Point defects in crystals that contain nitrogen and their change in volume per atom, density of states near the Fermi level and distance to the site's neighbours

This table covers 16 point defects in crystals that contain nitrogen. Their change in volume per atom, density of states near the Fermi level and distance to the site's neighbours were calculated with PBEsol using the unnamed code.

```
crystal     crystal structure                                              defect  change in volume (%)  DOS within 0.4 eV of the Fermi level (states/eV per atom)  mean distance to neighbours (Å)
ZrN                 rock salt                          Ti-doped, cell of 32 atoms                -1.150                                                        0.3                            2.222
Ti2N                   rutile                                             6.25% V                -0.962                                                        0.5                            2.011
Zr2NbC2N                P-3m1                           W-doped, cell of 24 atoms                -0.812                                                        0.3                            2.223
Nb4N3                  I4/mmm                          Ta-doped, cell of 35 atoms                -0.013                                                        0.4                            2.159
V2N3                    P-3m1                          Ni-doped, cell of 35 atoms                 0.074                                                        0.4                            2.097
Sc4InN3              P6_3/mmc                          Zr-doped, cell of 48 atoms                 0.107                                                        0.3                            2.159
TaN                   WC type  12.5% Hf, −2.4% biaxial strain in the (0001) plane                 0.280                                                        0.2                            2.227
HfTaNb4N6                Amm2                           C-doped, cell of 24 atoms                 0.368                                                        0.3                            2.202
TiN                 rock salt                           C-doped, cell of 32 atoms                 0.371                                                        0.4                            2.090
MoN                  P6_3/mmc                                               25% W                 0.558                                                        0.4                            2.121
WN                    WC type                           Y-doped, cell of 36 atoms                 1.706                                                        0.5                            2.287
Ti2AlN               P6_3/mmc                          Sn-doped, cell of 32 atoms                 2.038                                                        0.4                            2.516
Nb4WCN4                  P3m1                           P-doped, cell of 40 atoms                 2.074                                                        0.2                            2.333
Ta3Nb3C2N4                 Cm                                            16.7% Si                 2.953                                                        0.4                            2.354
Ti2CrN3                  Immm                                              10% Bi                 5.349                                                        0.4                            2.284
Nb4N5                    I4/m                                               20% P                11.097                                                        0.4                            2.401
```

Crystals with a larger distance to the site's neighbours tend to have a larger change in volume per atom as well. Ti-doped ZrN runs against this tendency: its distance to the site's neighbours of 2.222 Å is larger than that of C-doped TiN (2.090 Å), yet its change in volume per atom, -1.150 %, is smaller than the 0.371 % of C-doped TiN. Another exception is formed by W-doped Zr2NbC2N and MoN with 25% W, since W-doped Zr2NbC2N combines the larger distance to the site's neighbours (2.223 Å, versus 2.121 Å for MoN with 25% W) with a change in volume per atom that is smaller (-0.812 %, versus 0.558 %).